For 17 crystals that contain germanium, the table gives the minimum direct gaps as r2SCAN calculations in VASP yield them. A prior relaxation with rev-vdW-DF2 supplies the crystal structures for these calculations. The formula alone determines the mean atomic mass, so this column is not a calculated result.

```
crystal,structure,mean atomic mass (u),minimum direct gap (eV)
GeSiO3,R-3,29.74,4.10
ZrGeCl6,P-31m,47.07,2.77
GeSnO2,Pma2,55.83,2.53
TiGeO4,P-4m2,30.75,2.52
Mg2GePbO4,Cm,49.05,2.24
GeSe2,Fdd2,76.86,1.75
GeSn3O4,P2_1,61.59,1.72
ZnGe2SnO4,I4mm,49.17,1.52
ZnGe2Sn3O6,P4mm,55.23,1.52
ZrGeO4,P-4m2,37.98,1.46
GePb7O8,Cm,103.19,1.41
Ge4Se3S,Pmc2_1,69.94,1.18
Ge3Pb5O8,Cm,86.37,0.86
Sc2Ge2Te5,P-3m1,97.02,0.75
GeBi2Sb2S7,P3m1,79.88,0.68
Ge2BiSb3Te8,Pm,124.31,0.23
GeSb2S4,R3m,63.48,0.21
```

The table shows a tendency for the minimum direct gap to decrease as the mean atomic mass increases. Compare GePb7O8 with GeSb2S4: the mean atomic mass of GePb7O8, 103.19 u, exceeds that of GeSb2S4, 63.48 u, yet the minimum direct gap of GePb7O8, 1.41 eV, is larger than the 0.21 eV of GeSb2S4. We also find the reverse behaviour for GeSnO2 and ZrGeO4: the mean atomic mass of GeSnO2 (55.83 u) is higher than that of ZrGeO4 (37.98 u), but the minimum direct gap of GeSnO2 (2.53 eV) is larger than that of ZrGeO4 (1.46 eV). A mean minimum direct gap of 0.37 eV characterizes the 3 crystals that contain antimony, while the remaining crystals average 1.88 eV.